### Crystals of space group C2: calculated shear modulus, Debye temperature and density

The table lists the shear modulus, Debye temperature and density of 14 crystals of space group C2. All values were calculated with PBEsol in the unnamed plane-wave code.

| crystal | shear modulus (GPa) | elastic Debye temperature (K) | density (g/cm³) |
|---|---|---|---|
| Si6GeSnO16 | 27.8 | 408 | 2.789 |
| CaMg5N4 | 63.6 | 672 | 2.802 |
| Mg2Ge2AsP3 | 28.8 | 346 | 3.328 |
| Zn3Si2GeP6 | 52.6 | 466 | 3.721 |
| NaLi3Nb4O12 | 32.3 | 403 | 4.172 |
| AlGaP2Se8 | 13.7 | 200 | 4.405 |
| MgGa2Te2Se2 | 17.2 | 205 | 4.852 |
| La2TaNbS8 | 28.4 | 283 | 4.939 |
| Ga4Cu2P2Se3S | 37.3 | 332 | 4.986 |
| Zn2Cd4TeS5 | 20.9 | 237 | 4.988 |
| Li2In4Bi2SeS3 | 13.3 | 174 | 5.396 |
| Ga3In2As5 | 33.6 | 282 | 5.466 |
| In2Ag2TeSe3 | 14.3 | 171 | 5.871 |
| YScTa2O8 | 70.8 | 453 | 7.525 |

At 70.8 GPa, the shear modulus of YScTa2O8 is the highest in the set. At 13.3 GPa, that of Li2In4Bi2SeS3 is the lowest. Where the Debye temperature is higher, the shear modulus is usually higher as well. A counterexample is found in Si6GeSnO16 and Ga3In2As5. With 408 K against 282 K, Si6GeSnO16 has the higher Debye temperature. With 27.8 GPa against 33.6 GPa, its shear modulus is still lower than that of Ga3In2As5. Averaged over the 5 crystals that contain selenium, the shear modulus is 19.2 GPa. For the rest of the table the mean is 39.9 GPa.